# Computed work function and density of states near the Fermi level of selected films with (100) faces that contain ruthenium

For 16 films with (100) faces that contain ruthenium, the work function and density of states near the Fermi level were calculated with PBEsol, using the unnamed code, and are listed in the table.

```
crystal,crystal structure,film,work function (eV),DOS within 0.2 eV of the Fermi level (states/eV per atom)
CoRuSi2(100),P2_1,9.1 Å,4.5,0.479
Al4Co3Ni2Ru3(100),P2/m,6.1 Å,4.9,1.150
IrRu(100),C2/m,13.2 Å,5.4,1.057
Ti2IrRuSi4(100),–,"8 Å, Ru at the surface",4.8,0.593
SrRu2As2(100),I4/mmm,8.3 Å,4.1,0.830
Nb7Ru(100),I4/mmm,6.9 Å,4.6,1.157
Al3NiRu(100),I4mm,6.1 Å,4.0,0.513
RuSn2(100),I4/mcm,9.5 Å,4.3,0.767
Co2Ru3B10(100),–,"7 Å, Co at the surface",5.1,0.409
TaNb4Ru5(100),C2/m,13.2 Å,4.0,0.681
YRu2Si2(100),I4/mmm,8.3 Å,4.5,0.707
CoNiRu(100),P2_1/m,8.7 Å,4.8,1.583
V2CoRuGe2(100),Pmn2_1,3.8 Å,4.6,0.955
Mn2PtRuP2(100),Pmn2_1,3.6 Å,4.6,0.738
Rh2Ru5(100),C2/m,13.2 Å,4.8,1.211
RuB2(100),–,"7 Å, Ru at the surface",5.0,0.295
```

No clear trend links the density of states near the Fermi level to the work function in the data shown. Of all entries, RuB2(100) shows the lowest density of states near the Fermi level, 0.295 states/eV per atom, while CoNiRu(100) shows the highest, 1.583 states/eV per atom. On average, the density of states near the Fermi level is 1.082 states/eV per atom for the 3 crystals that contain nickel, and 0.760 states/eV per atom for the rest.